**Calculated density, band gap and formation energy for crystals of space group P2 that contain tin**

r2SCAN calculations in VASP supplied the density, band gap and formation energy of the 14 crystals of space group P2 that contain tin in the following table.

```
crystal      density (g/cm³)  band gap (eV)  formation energy (eV/atom)
Hf3SnO8                  9.0          4.395                      -3.390
HfTi2SnO8                5.7          3.497                      -3.091
ZrHfSn2O8                7.3          3.815                      -2.842
HfGe2SnO8                7.5          3.067                      -2.298
SiSn3O8                  6.6          2.437                      -2.064
SiGeSnO6                 3.4          3.604                      -2.046
Hf3SnS8                  5.7          0.534                      -1.369
ZrSnTeS3                 3.6          1.510                      -0.796
CuAu3Sn2Sb2             10.5          0.000                      -0.048
Cu5Au5Sn2               13.4          0.000                      -0.011
AgAu2PdSn16              8.2          0.000                       0.012
Si10GeSn5                4.0          0.153                       0.135
Si4GeSn3                 4.4          0.000                       0.143
GeSn3Pb4                 7.1          0.000                       0.145
```

The highest density belongs to Cu5Au5Sn2 (13.4 g/cm³) and the lowest to SiGeSnO6 (3.4 g/cm³). Between band gap and density the table reveals no consistent trend. A mean density of 10.7 g/cm³ is found for the 3 crystals that contain gold, and of 5.8 g/cm³ for the rest.